We calculated the density and mean nearest-neighbour distance of 9 crystals that contain hafnium using PET-OMat-S as implemented in UPET 0.3.1. The table below collects the values. Unlike the other columns, the mean atomic mass required no calculation beyond the formula.

| crystal | structure | density (g/cm³) | mean nearest-neighbour distance (Å) | mean atomic mass (u) |
|---|---|---|---|---|
| CaHfO3 | Pnma | 6.86 | 2.14 | 53.3 |
| HfSn3O8 | P2 | 7.40 | 2.06 | 55.2 |
| HfCr2CN2 | I4/mmm | 8.61 | 2.05 | 53.8 |
| Hf5Co4Ni | P4/mmm | 12.50 | 2.73 | 118.7 |
| La2Hf2O7 | Fd-3m | 7.86 | 2.16 | 67.9 |
| HfSiGe2O8 | Cmm2 | 6.60 | 1.87 | 40.0 |
| HfSi3O8 | P2 | 6.06 | 1.79 | 32.6 |
| HfMoS4 | P-4m2 | 5.86 | 2.50 | 67.1 |
| BaSr2Hf4PbO12 | I4/mmm | 8.23 | 2.24 | 71.3 |

The mean nearest-neighbour distance and the mean atomic mass tended to go up together in this table. A counterexample came from CaHfO3 and HfSn3O8: with 2.14 Å the mean nearest-neighbour distance of CaHfO3 was larger than the 2.06 Å of HfSn3O8, but its mean atomic mass of 53.3 u was lower than 55.2 u. At one end of the range was Hf5Co4Ni, with a mean nearest-neighbour distance of 2.73 Å. At the other was HfSi3O8, with 1.79 Å.